For 13 films with (11-20) faces, the electron affinity, ionisation energy and band gap given below were calculated with PBE0@PBE using GPAW 26.7.0. The calculations start from structures that had already been relaxed with PBEsol.

| crystal | crystal structure | film | electron affinity (eV) | ionisation energy (eV) | band gap (eV) |
|---|---|---|---|---|---|
| NaSbTe2(11-20) | R-3m | 4.4 Å | 2.5 | 5.2 | 2.66 |
| Cd2TeSe(11-20) | P3m1 | 8.9 Å | 3.5 | 6.4 | 2.93 |
| Si(11-20) | P6_3/mmc | 7.7 Å, H-capped | 2.6 | 5.6 | 2.99 |
| Al2SbAs(11-20) | P3m1 | 4.2 Å | 3.2 | 6.2 | 3.01 |
| CdSe(11-20) | wurtzite | 8.6 Å | 3.7 | 6.8 | 3.06 |
| Mg2PCl(11-20) | P-6m2 | 11.2 Å | 2.8 | 5.8 | 3.07 |
| Zn2TeS(11-20) | R3m | 6.1 Å | 3.2 | 6.5 | 3.31 |
| Li2Ga2TeS3(11-20) | – | 8 Å, Te at the surface | 3.4 | 6.8 | 3.39 |
| AlAs(11-20) | wurtzite | 4.0 Å | 3.1 | 6.5 | 3.43 |
| MgZnO2(11-20) | R-3m | 6.0 Å | 3.2 | 6.7 | 3.51 |
| Zn2SeS(11-20) | R3m | 7.8 Å | 3.0 | 7.0 | 3.98 |
| MgZnSeS(11-20) | P3m1 | 6.0 Å | 2.7 | 7.2 | 4.48 |
| LiAlO2(11-20) | R-3m | 5.6 Å | 1.7 | 7.6 | 5.88 |

A higher ionisation energy tends to go with a larger band gap, although not in every case. CdSe(11-20) has a higher ionisation energy than AlAs(11-20) (6.8 eV against 6.5 eV), yet its band gap is smaller, at 3.06 eV against 3.43 eV. The ionisation energy is highest for LiAlO2(11-20), with 7.6 eV, and lowest for NaSbTe2(11-20), with 5.2 eV.